## Band gap and effective hole mass across crystals of space group P3m1

For 9 crystals of space group P3m1, we calculated the band gap and effective hole mass. The calculations used rSCAN and were carried out in VASP 6.6.1. Before these calculations, the structures had already been relaxed with r2SCAN. No calculation was needed for the mean atomic mass. The chemical formula fixes it.

```
crystal      mean atomic mass (u)  band gap (eV)  hole mass (mₑ)
LaLuO3                         72          4.513           1.226
Zn2BeS3                        39          3.382           0.463
Ba3AsPS8                       60          1.697           0.817
Al3Ga3AsP5                     43          1.601           0.354
AlIn2AsP2                      66          1.423           0.211
Mg5Hg3SeS7                     64          0.946           0.465
AlGaIn6N8                      56          0.690           0.256
AlGaInAs3                      73          0.591           0.131
Al3Ga3Sb5As                    81          0.356           0.147
```

The effective hole mass spans a range from 0.131 mₑ for AlGaInAs3 to 1.226 mₑ for LaLuO3. The effective hole mass and the band gap mostly move together. A larger effective hole mass usually comes with a larger band gap. Mg5Hg3SeS7 and Al3Ga3AsP5 go against this tendency. Mg5Hg3SeS7 has the larger effective hole mass, 0.465 mₑ against 0.354 mₑ. Yet its band gap is smaller, 0.946 eV against 1.601 eV. On average, the effective hole mass is 0.220 mₑ for the 5 crystals that contain aluminium. For the rest, it is 0.743 mₑ.

A calculation does not prove that a crystal can be made. Some of the crystals here exist only on paper.